## Computed volume per atom and maximum zone-centre phonon frequency without LO shift for crystals that contain tantalum

We calculate the volume per atom and maximum zone-centre phonon frequency without LO shift of 20 crystals that contain tantalum with PET-OMat-S, using UPET 0.3.1, and collect the values in the table below.

```
crystal            volume per atom (Å³)  max. phonon at Γ, no LO shift (cm⁻¹)
TaSb (NiAs type)                  23.21                                   169
Ta2RuRe (Heusler)                 16.23                                   180
Ta2AgSb3 (P-4m2)                  21.23                                   197
TiTaNbMo3 (Cmm2)                  16.61                                   222
Ta3NbGe4 (Pmmm)                   18.30                                   253
Ta2Al5Rh (P4/mmm)                 15.95                                   336
Ta3Si5Ge (Cm)                     15.04                                   338
TaNbP2 (P4/mmm)                   16.33                                   339
TaNbAl4Ni2 (Cm)                   14.78                                   369
ZrTa2NbSi4 (Pmmm)                 16.44                                   381
TiTaW2Si4 (Pmm2)                  15.27                                   409
LiScTa (P6_3/mmc)                 18.54                                   424
Y4TaN5 (I4)                       13.78                                   502
Hf5TaN6 (P2/m)                    11.49                                   531
TaRu3N4 (P-3m1)                   10.93                                   549
TaWN2 (Pmm2)                      10.68                                   591
Zr3Ta3C4 (P3m1)                   14.62                                   620
YTaO4 (P-4m2)                     11.66                                   650
SrMgTa2N4 (I-4m2)                 12.16                                   678
TaVH (Cm)                         11.41                                  1506
```

TaWN2 marks the lower end of the volume per atom values with 10.68 Å³, and TaSb the upper end with 23.21 Å³. The table shows a tendency for the maximum zone-centre phonon frequency without LO shift to decrease as the volume per atom increases.

The tendency does not hold between LiScTa and Ta2Al5Rh: the volume per atom is 18.54 Å³ for LiScTa and 15.95 Å³ for Ta2Al5Rh, but the maximum zone-centre phonon frequency without LO shift is 424 cm⁻¹ for LiScTa and 336 cm⁻¹ for Ta2Al5Rh, so LiScTa has the higher maximum zone-centre phonon frequency without LO shift. For the 5 crystals that contain nitrogen, the mean volume per atom comes to 11.81 Å³. The remaining crystals average 16.37 Å³.